Effective hole masses across crystals of space group P3m1

For 11 crystals of space group P3m1, the effective hole masses given here were computed with r2SCAN+rVV10, using the unnamed code. Unlike the other columns, the mean atomic mass comes from the formula alone and not from the calculations.

| crystal | mean atomic mass (u) | hole mass (mₑ) |
|---|---|---|
| TiSi3O8 | 21.7 | 1.489 |
| MgZnO2 | 30.4 | 0.989 |
| AlInBN3 | 32.4 | 0.580 |
| Al8Te2Se3S3 | 50.3 | 0.323 |
| GaB2SbAs2 | 60.5 | 0.179 |
| Ga8Te2Se3S3 | 71.6 | 0.275 |
| ScGe2SbSe5 | 78.5 | 0.812 |
| HfCdN2 | 79.7 | 0.389 |
| In2AsP | 83.9 | 0.103 |
| In8Te2Se3S3 | 94.2 | 0.278 |
| ScGe2SbTe5 | 105.6 | 0.113 |

Sorting the table by effective hole mass shows the mean atomic mass changing in the opposite direction in most cases, if not in all. Not every pair follows it, however. For ScGe2SbSe5 the effective hole mass is 0.812 mₑ and for Al8Te2Se3S3 it is 0.323 mₑ, so ScGe2SbSe5 has the larger effective hole mass, but its mean atomic mass of 78.5 u is higher than the 50.3 u found for Al8Te2Se3S3. At 1.489 mₑ, the effective hole mass of TiSi3O8 is the largest listed, whereas that of In2AsP, at 0.103 mₑ, is the smallest. In the sequence Al8Te2Se3S3 0.323 mₑ, Ga8Te2Se3S3 0.275 mₑ, In8Te2Se3S3 0.278 mₑ, only one element changes, descending its group, yet the effective hole mass goes up at some steps and down at others. Not all of the crystals listed here are necessarily accessible in practice, since calculations of this kind do not settle that question, and some exist only on paper.